## Calculated maximum atomic spin moment and formation energy of crystals of space group Pm

Below are 9 crystals of space group Pm with their maximum atomic spin moment and formation energy, calculated with PBE using VASP 6.6.1. Unlike the other columns, the mean atomic mass needs no calculation. The formula gives it.

| crystal | max. spin moment of an atom (μB) | formation energy (eV/atom) | mean atomic mass (u) |
|---|---|---|---|
| Co3NiSiGe | 0.76 | −0.3202 | 56.0 |
| Co10Ag3Pd | 1.76 | 0.2262 | 72.8 |
| HfTa3Mn2Sb2 | 1.99 | −0.0168 | 134.3 |
| Co3PdSiGe | 0.88 | −0.2771 | 64.0 |
| ZrTi3W4Si8 | 0.08 | −0.3689 | 74.7 |
| NdCoNi2B4 | 2.85 | −0.2294 | 45.5 |
| Cd4Fe2Te3Se3 | 3.33 | −0.2569 | 98.4 |
| Ta3Ir4MoSi4 | 0.46 | −0.7392 | 126.7 |
| Co3PtSiGe | 0.93 | −0.2932 | 78.8 |

Of all entries, Cd4Fe2Te3Se3 has the largest maximum atomic spin moment (3.33 μB) and ZrTi3W4Si8 the smallest maximum atomic spin moment (0.08 μB). On the whole, the maximum atomic spin moment and the formation energy rise together, though not in every case. Cd4Fe2Te3Se3 and Co10Ag3Pd go against this. Cd4Fe2Te3Se3 has the larger maximum atomic spin moment (3.33 μB against 1.76 μB), yet its formation energy is lower (−0.2569 eV/atom against 0.2262 eV/atom).